Here we have calculated the band gaps for 10 crystals of space group C2 that contain oxygen, using HSE06@PBE as the method and GPAW as the program, and collected the results in a table. For these calculations we started from crystal structures that had been relaxed with PBE. The mean atomic mass is listed only for comparison, since it can be found from the formula without any calculation.

\begin{tabular}{lrr}
\hline
crystal & mean atomic mass (u) & band gap (eV) \\
\hline
RbAgBi2O4 & 84.41 & 3.2 \\
Zn2CdO3 & 48.53 & 1.7 \\
TaNbAg2O6 & 58.56 & 3.0 \\
Li2AlInW4O16 & 47.79 & 4.7 \\
Na2TaNbO6 & 41.58 & 5.8 \\
NaLiTaNbO6 & 39.98 & 5.8 \\
SiO2 & 20.03 & 7.5 \\
GeO2 & 34.88 & 5.3 \\
SnO2 & 50.24 & 3.8 \\
ZrSiGe2O8 & 32.71 & 6.2 \\
\hline
\end{tabular}

As a rule of thumb for this table, a higher mean atomic mass mostly comes with a smaller band gap, even if not every pair of crystals follows it. An exception can be found in RbAgBi2O4 and Zn2CdO3. With 84.41 u, RbAgBi2O4 has a higher mean atomic mass than Zn2CdO3 with 48.53 u, yet its band gap (3.2 eV) is larger than the band gap of Zn2CdO3 (1.7 eV). Of all the crystals listed, SiO2 has the largest band gap (7.5 eV) and Zn2CdO3 the smallest (1.7 eV). It is worth remembering that such calculations say nothing about whether each of these crystals can be produced, and a few of them exist only on paper.